Calculated density and volume per atom for elemental crystals

The density and volume per atom shown for these 13 elemental crystals come from SevenNet-l3i5 calculations run in SevenNet 0.13.0.

\begin{tabular}{lrr}
\hline
crystal & density (g/cm³) & volume per atom (Å³) \\
\hline
Pt (bcc) & 20.32 & 15.94 \\
Ta (P4\_2/mnm) & 16.06 & 18.71 \\
Bi (fcc) & 10.98 & 31.60 \\
Pb (bcc) & 10.74 & 32.05 \\
Ni (I4/mmm) & 8.97 & 10.87 \\
Cu (P6\_3/mmc) & 8.95 & 11.78 \\
Co (I4/mmm) & 8.90 & 10.99 \\
Cu (Cmcm) & 8.50 & 12.41 \\
Zn (I-43d) & 6.76 & 16.05 \\
Zr (P6/mmm) & 6.61 & 22.92 \\
Ge (Pm-3m) & 6.19 & 19.48 \\
Al (I-43d) & 2.52 & 17.77 \\
Si (I-43m) & 2.07 & 22.56 \\
\hline
\end{tabular}

The volume per atom ranges from 10.87 Å³ for Ni to 32.05 Å³ for Pb. In this table, the density and the volume per atom show no clear relation. The mean atomic mass in u, divided by the volume per atom in Å³ and multiplied by 1.6605, gives the density in g/cm³.